Summary of mean nearest-neighbour distance and density of states near the Fermi level in films that contain molybdenum

The table lists the mean nearest-neighbour distance and density of states near the Fermi level of 11 films that contain molybdenum, calculated with PBEsol in Quantum ESPRESSO.

| crystal | crystal structure | film | mean nearest-neighbour distance (Å) | DOS within 0.2 eV of the Fermi level (states/eV per atom) |
|---|---|---|---|---|
| NiMo3(111) | Cu3Au type | 8.8 Å | 2.6358 | 1.2 |
| TiMo2(010) | P2_1/m | 8.8 Å | 2.5996 | 1.1 |
| WMo6(11-20) | R-3 | 5.9 Å | 2.5840 | 1.1 |
| RuMoSi(110) | half-Heusler | 4.1 Å | 2.3689 | 0.9 |
| MoN(10-10) | NiAs type | 7.5 Å | 2.1057 | 0.9 |
| W2MoSi6(100) | Fmmm | 6.8 Å | 2.5382 | 0.7 |
| WMoC(100) | Pca2_1 | 12.1 Å | 2.0726 | 0.6 |
| HfMoCN(11-20) | P3m1 | 7.4 Å | 2.0930 | 0.6 |
| WMoO4(100) | Cmmm | 10.5 Å | 1.9419 | 0.4 |
| Co2MoB4(001) | Immm | 12.4 Å | 1.9214 | 0.4 |
| Ta5MoC6(100) | C2/m | 9.4 Å | 2.1437 | 0.3 |

As the density of states near the Fermi level rises, the mean nearest-neighbour distance mostly rises too, though not in every case. Compare WMoC(100) and Ta5MoC6(100): WMoC(100) has the higher density of states near the Fermi level, 0.6 states/eV per atom against 0.3 states/eV per atom, yet its mean nearest-neighbour distance of 2.0726 Å is smaller than the 2.1437 Å found for Ta5MoC6(100).

The highest density of states near the Fermi level in the table belongs to NiMo3(111) (1.2 states/eV per atom), the lowest to Ta5MoC6(100) (0.3 states/eV per atom). Taken as a group, the 3 crystals that contain carbon have a mean density of states near the Fermi level of 0.5 states/eV per atom, while the others have one of 0.8 states/eV per atom.